**Screening films with (100) faces by surface energy, density of states near the Fermi level and mean nearest-neighbour distance**

The table below lists the surface energy, density of states near the Fermi level and mean nearest-neighbour distance of 16 films with (100) faces, calculated with PBE in the unnamed code.

| crystal | crystal structure | film | surface energy (J/m²) | DOS within 0.2 eV of the Fermi level (states/eV per atom) | mean nearest-neighbour distance (Å) |
|---|---|---|---|---|---|
| TiVO4(100) | I-4m2 | 3.8 Å | 0.38 | 0.560 | 1.814 |
| VO2(100) | P4_2/mnm | 11.5 Å | 0.43 | 0.456 | 1.854 |
| TiNbO4(100) | I-4m2 | 3.9 Å | 0.48 | 0.434 | 1.882 |
| LiTiO2(100) | I4_1/amd | 4.1 Å | 0.82 | 0.536 | 1.955 |
| AlBP2(100) | C2/m | 17.7 Å | 0.69 | 0.177 | 2.016 |
| ZrZnAgC2(100) | I-4m2 | 4.1 Å | 0.86 | 0.562 | 2.053 |
| WMoN2(100) | Imm2 | 7.2 Å | 1.85 | 0.646 | 2.124 |
| ZrHfN(100) | Pmn2_1 | 8.2 Å | 2.26 | 0.808 | 2.163 |
| NiPdSiGe(100) | Pmn2_1 | 5.2 Å | 1.23 | 0.425 | 2.333 |
| Cu2GeSe3(100) | Imm2 | 6.1 Å | 0.29 | 0.408 | 2.379 |
| CoCu(100) | C2/m | 8.2 Å | 1.71 | 0.954 | 2.431 |
| Al6Co(100) | C2/m | 12.9 Å | 0.73 | 0.389 | 2.512 |
| LaNiSi(100) | I4_1md | 8.4 Å | 1.26 | 0.848 | 2.540 |
| TaWSi2Ge2(100) | C2/m | 4.1 Å | 1.57 | 0.875 | 2.563 |
| LaGa2Ni(100) | Cmmm | 10.7 Å | 1.16 | 0.932 | 2.614 |
| ZnNiSn8(100) | C222 | 6.5 Å | 0.33 | 0.346 | 2.733 |

At the two ends of the density of states near the Fermi level range stand CoCu(100), at the top with 0.954 states/eV per atom, and AlBP2(100), at the bottom with 0.177 states/eV per atom. In this set, a higher surface energy generally comes with a higher density of states near the Fermi level, although the relation is not strict. Compare WMoN2(100) and LaGa2Ni(100). The surface energy of WMoN2(100) (1.85 J/m²) is higher than that of LaGa2Ni(100) (1.16 J/m²), but the density of states near the Fermi level of WMoN2(100) (0.646 states/eV per atom) is lower than that of LaGa2Ni(100) (0.932 states/eV per atom).